**Computed work function and density of states near the Fermi level of films that contain tungsten**

This table collects calculated values of work function and density of states near the Fermi level for 10 films that contain tungsten. The calculations used PBE as implemented in SIESTA 5.4.2. Before these calculations, the structures were relaxed with PBEsol.

```
crystal          crystal structure    film  work function (eV)  DOS within 0.2 eV of the Fermi level (states/eV per atom)
NbWMo(100)                    Fmm2   6.3 Å                3.39                                                      1.370
WMo(100)                      Cmmm   4.7 Å                3.46                                                      1.971
TiNi2W(110)                 P4/mmm   3.7 Å                3.52                                                      1.120
Rb2WCl6(111)                 Fm-3m  17.0 Å                3.75                                                      1.223
TiWGe(10-10)                 P-62m  12.1 Å                3.92                                                      0.759
Ta2W2CN3(11-20)               P3m1   7.3 Å                4.20                                                      0.438
WMoSi4(100)                   C2/m  11.7 Å                4.40                                                      0.388
Ta2W(010)                     Fmmm  11.5 Å                4.47                                                      0.988
Ta2W3(010)                    Fmmm   9.1 Å                4.48                                                      0.703
TaW2(001)                     Fmmm   6.8 Å                4.54                                                      0.880
```

Where the density of states near the Fermi level is higher, the work function is usually smaller. Compare TaW2(001) with Ta2W2CN3(11-20). The density of states near the Fermi level is 0.880 states/eV per atom for TaW2(001) and 0.438 states/eV per atom for Ta2W2CN3(11-20). The work function, however, is 4.54 eV for TaW2(001) and 4.20 eV for Ta2W2CN3(11-20), so it is larger for TaW2(001). The tendency also fails for Ta2W(010) and TiWGe(10-10). The density of states near the Fermi level is higher for Ta2W(010) (0.988 states/eV per atom) than for TiWGe(10-10) (0.759 states/eV per atom). The work function, by contrast, is larger for Ta2W(010) (4.47 eV) than for TiWGe(10-10) (3.92 eV). The 4 crystals that contain tantalum have a mean work function of 4.42 eV. The others average 3.74 eV. Of all crystals in the table, TaW2(001) has the largest work function, at 4.54 eV. The smallest work function belongs to NbWMo(100), at 3.39 eV.